**Results for crystals that contain titanium: mean nearest-neighbour distance, formation energy and degree of spin polarisation near the Fermi level**

The table below lists the mean nearest-neighbour distance, formation energy and degree of spin polarisation near the Fermi level of 7 crystals that contain titanium, calculated with PBEsol in VASP 6.6.1. It should be borne in mind that calculations of this kind leave open whether each crystal can be made, as some exist only on paper.

| crystal | mean nearest-neighbour distance (Å) | formation energy (eV/atom) | degree of spin polarisation (%) |
|---|---|---|---|
| TiFeO3 (R3c) | 1.9217 | -2.27 | 99.91 |
| Ti2MnAl2FePt2 (P-4m2) | 2.5913 | -0.75 | 56.48 |
| ScTiSb2O6 (Pmm2) | 1.9687 | -2.22 | 54.53 |
| TiCo3Cu4 (P3m1) | 2.4761 | 0.11 | 41.84 |
| Ti4Fe2CN (P-3m1) | 2.1932 | -0.71 | 8.06 |
| TiTa2VGe4 (P2/m) | 2.5354 | -0.10 | 6.43 |
| TiAl5AgMo (P4/mmm) | 2.7343 | -0.24 | 3.19 |

The degree of spin polarisation near the Fermi level and the formation energy broadly move in opposite directions: crystals with a higher degree of spin polarisation near the Fermi level mostly show a lower formation energy. Compare TiCo3Cu4 with TiAl5AgMo: the former has the higher degree of spin polarisation near the Fermi level, at 41.84 % against 3.19 %, but its formation energy of 0.11 eV/atom is higher than the -0.24 eV/atom of TiAl5AgMo. The degree of spin polarisation near the Fermi level ranges from 3.19 % for TiAl5AgMo to 99.91 % for TiFeO3.